# Crystals of space group R-3m and their density and volume per atom

The table lists 9 crystals of space group R-3m together with their density and volume per atom, as calculated with PBEsol in VASP. The mean atomic mass is not a calculated result. It follows directly from the formula.

| crystal | mean atomic mass (u) | density (g/cm³) | volume per atom (Å³) |
|---|---|---|---|
| MgTc4O8 | 41.6 | 6.42 | 10.8 |
| TaW4 | 183.3 | 18.99 | 16.0 |
| TaCo2Ni | 89.4 | 12.75 | 11.6 |
| AgSn2As2 | 99.0 | 7.20 | 22.8 |
| LiLa2Ag3 | 101.4 | 7.71 | 21.8 |
| LaNi3 | 78.7 | 8.95 | 14.6 |
| KSn2As2 | 85.3 | 5.08 | 27.9 |
| HfTa2Nb2C5 | 78.6 | 11.65 | 11.2 |
| Ba2HfNbO6 | 64.2 | 7.69 | 13.9 |

None of the other crystals reaches the volume per atom of KSn2As2, which is 27.9 Å³, and none goes below that of MgTc4O8, which is 10.8 Å³. On the whole, the mean atomic mass follows the volume per atom upward, although some crystals may not fit the trend. Compare KSn2As2 with TaW4. The volume per atom is larger for KSn2As2 (27.9 Å³ against 16.0 Å³), but the mean atomic mass of KSn2As2 is lower (85.3 u against 183.3 u). The 3 crystals that contain tantalum have a mean volume per atom of 12.9 Å³, compared with 18.6 Å³ for the rest.